Crystals that contain hafnium: electronic permittivity and minimum optical phonon frequency

Below are the electronic permittivity and minimum optical phonon frequency of 15 crystals that contain hafnium. All values were calculated with PBEsol using the unnamed plane-wave code.

```
crystal       structure  electronic relative permittivity  min. optical phonon at Γ (cm⁻¹)
HfTiO4           P2_1/m                              3.59                               20
HfO2           fluorite                              5.38                              236
ZrHf3O8           I-42m                              5.28                               67
Hf2GeN4              Pm                              6.51                               33
ZrHf3O8           P-43m                              5.35                             -118
KLaHf2O6           Amm2                              4.60                              -27
Hf2SiGeO8         I-4m2                              4.16                              119
Ca2HfTiO6        P4/mmm                              5.28                             -192
HfTiPb2O6          I4mm                              6.85                              -31
HfO2               Pbca                              4.53                               77
HfSiO4            P-6m2                              2.26                               13
HfO2           I4_1/amd                              4.19                              113
Zr2HfTiO8         I-42m                              5.67                              101
HfRhSb     half-Heusler                             15.88                              162
CaHfF6            Fm-3m                              1.96                               30
```

The highest electronic permittivity in the table belongs to HfRhSb (15.88), the lowest to CaHfF6 (1.96). There is no clear link between electronic permittivity and minimum optical phonon frequency among these crystals. ZrHf3O8 (I-42m) and ZrHf3O8 (P-43m) have nearly the same electronic permittivity (5.28 and 5.35) but clearly different minimum optical phonon frequency, 67 cm⁻¹ against -118 cm⁻¹. Imaginary phonon frequencies are listed as negative values in this table. Any such entry means the structure is unstable as given.